The table lists 9 point defects in crystals that contain nitrogen. For each one it gives the defect formation energy, maximum atomic spin moment and gap between filled and empty levels. All values were calculated with rev-vdW-DF2 in VASP.

```
crystal   crystal structure                                                                    defect  defect formation energy (eV)  max. spin moment of an atom (μB)  gap between filled and empty levels (eV)
ScB7N8                   Cm                                 N vacancy (site 7 of 8), cell of 47 atoms                         7.997                               0.1                                       0.0
AlB3N4                   Pm                                 N vacancy (site 1 of 4), cell of 31 atoms                         6.579                               0.1                                       0.3
BN                    P-6m2  B interstitial, −3% biaxial strain in the (0001) plane, cell of 37 atoms                         6.011                               0.3                                       0.7
Al2GaBN4                 Pm                                              Ga vacancy, cell of 31 atoms                         6.318                               0.4                                       0.0
H6C6Br3N             P2_1/m                                 H vacancy (site 3 of 5), cell of 31 atoms                         2.794                               0.5                                       1.3
AlBN2                    Cm                                               B vacancy, cell of 31 atoms                         7.804                               0.6                                       0.0
AgNO2                  Imm2                                               O vacancy, cell of 31 atoms                         2.501                               0.7                                       0.1
ReNCl4                   I4                                               N vacancy, cell of 23 atoms                         0.118                               1.0                                       0.0
MnC2S2N2                P-1                                               S vacancy, cell of 27 atoms                         1.445                               4.3                                       0.9
```

Crystals with a larger maximum atomic spin moment tend to have a lower defect formation energy. Compare the B vacancy in AlBN2 (maximum atomic spin moment 0.6 μB, defect formation energy 7.804 eV) with the B interstitial in BN (maximum atomic spin moment 0.3 μB, defect formation energy 6.011 eV). The B vacancy in AlBN2 has the larger maximum atomic spin moment, yet the higher defect formation energy. Defect energies here refer to the pure elements as the source and sink of atoms. The defects are neutral.